The table lists the band gaps of 15 crystals of space group C222, which we calculate with r2SCAN in GPAW 26.7.0. We relax the crystal structures with PBE before these calculations. The formula alone gives the mean atomic mass, so this column is not a calculated result.

```
crystal	band gap (eV)	mean atomic mass (u)
V2WGe6	0.000	80.17
GeC2O6	4.638	21.41
Ta2WGe6	0.000	109.06
Ta2NbSi6	0.000	69.26
ZrSi3O8	4.820	25.29
ZrHf2TaSi8	0.000	71.15
Zr2HfTiS8	0.376	55.44
Si2GeO6	5.186	24.98
Zr2HfNbS8	0.000	59.19
Al8Cu2AgPt	0.000	53.82
HfGe2SnO8	2.390	47.54
Al3In3As4P2	1.290	65.59
Al8Cu2PtIr	0.000	60.85
ZrTi3O8	2.647	30.23
ZrHf3O8	4.799	62.89
```

With almost equal band gap, 4.820 eV for ZrSi3O8 and 4.799 eV for ZrHf3O8, the two crystals still differ clearly in mean atomic mass (25.29 u and 62.89 u). In most cases, a larger band gap goes with a lower mean atomic mass. The tendency does not hold for Al3In3As4P2 and Al8Cu2AgPt. Although Al3In3As4P2 has the larger band gap of the two, 1.290 eV against 0.000 eV, its mean atomic mass of 65.59 u is higher than the 53.82 u of Al8Cu2AgPt. A second exception involves ZrHf3O8 and Zr2HfTiS8: ZrHf3O8 has the larger band gap (4.799 eV against 0.376 eV), yet its mean atomic mass is higher than that of Zr2HfTiS8 (62.89 u against 55.44 u).